**Data on crystals of space group Pm-3m that contain nitrogen: longitudinal speed of sound, elastic constant C11, bulk modulus and lattice parameter a**

Listed here are 12 crystals of space group Pm-3m that contain nitrogen with their longitudinal speed of sound, elastic constant C11, bulk modulus and lattice parameter a, all calculated with PET-MAD-S 1.6 using UPET.

| crystal | longitudinal speed of sound (km/s) | C11 (GPa) | bulk modulus (GPa) | a (Å) |
|---|---|---|---|---|
| La3ScN | 3.660 | 78.04 | 48 | 5.1376 |
| Sr3SbN | 4.617 | 104.85 | 51 | 5.1776 |
| Y3MgN | 5.724 | 134.54 | 74 | 4.8684 |
| Hf3CdN4 | 5.897 | 483.25 | 237 | 4.5651 |
| Hf4C3N | 5.952 | 517.38 | 222 | 4.6119 |
| V4N | 6.049 | 240.47 | 209 | 3.9103 |
| Mg3GaN | 6.426 | 115.88 | 73 | 4.2606 |
| Zr4C3N | 7.999 | 471.42 | 213 | 4.6865 |
| Sc3InN4 | 8.453 | 367.31 | 197 | 4.5348 |
| Sc3ZrN4 | 9.316 | 455.26 | 211 | 4.5113 |
| Sc4CN3 | 9.515 | 368.47 | 182 | 4.5247 |
| Ti4C3N | 9.990 | 530.94 | 255 | 4.3161 |

On the whole, a larger lattice parameter a goes with a lower longitudinal speed of sound. The tendency does not hold for Sc4CN3 and V4N. Here the crystal with the larger lattice parameter a, Sc4CN3 (4.5247 Å against 3.9103 Å), has the higher longitudinal speed of sound (9.515 km/s against 6.049 km/s). The series Ti4C3N 4.3161 Å, Zr4C3N 4.6865 Å, Hf4C3N 4.6119 Å shows no steady trend in lattice parameter a down the group. Of the crystals listed, Sr3SbN has the largest lattice parameter a (5.1776 Å) and V4N the smallest lattice parameter a (3.9103 Å). Although their lattice parameters a are almost equal, at 4.5651 Å and 4.5348 Å, Hf3CdN4 and Sc3InN4 differ clearly in longitudinal speed of sound: 5.897 km/s against 8.453 km/s.